## Calculated Poisson's ratio, volume per atom and band gap for crystals of three elements

The rows hold 11 crystals of three elements. Their Poisson's ratio, volume per atom and band gap are calculated values, obtained with r2SCAN in VASP. The mean atomic mass was not computed. It is read off the chemical formula.

```
crystal                    Poisson's ratio  mean atomic mass (u)  volume per atom (Å³)  band gap (eV)
KPbCl3 (cubic perovskite)            0.338                 70.53                 36.00            2.5
InAu2Sn (P-6m2)                      0.382                156.87                 22.51            0.0
AlAgS2 (I-42d)                       0.368                 49.74                 21.17            2.5
MnBe3Se4 (P-43m)                     0.277                 49.73                 19.20            2.0
Sn2SO3 (R-3m)                        0.252                 52.91                 16.55            2.4
AlInO2 (I4mm)                        0.335                 43.45                 15.00            2.9
GaInN2 (Pmc2_1)                      0.294                 53.14                 13.40            0.8
TiSnO3 (P4mm)                        0.283                 42.91                 13.22            1.2
MgV2O6 (C2/m)                        0.246                 24.69                 12.96            2.9
SnSiO4 (Pmmm)                        0.283                 35.13                 10.08            2.6
TiWN2 (Pmm2)                         0.202                 64.93                  9.88            0.0
```

No crystal in the table exceeds InAu2Sn in Poisson's ratio, at 0.382. None falls below TiWN2, at 0.202. Where the volume per atom is larger, the Poisson's ratio is mostly higher too. MnBe3Se4 and GaInN2 go against this. MnBe3Se4 has the larger volume per atom (19.20 Å³ against 13.40 Å³) but the lower Poisson's ratio (0.277 against 0.294). The 3 crystals that contain indium have a mean Poisson's ratio of 0.337. The others average 0.281.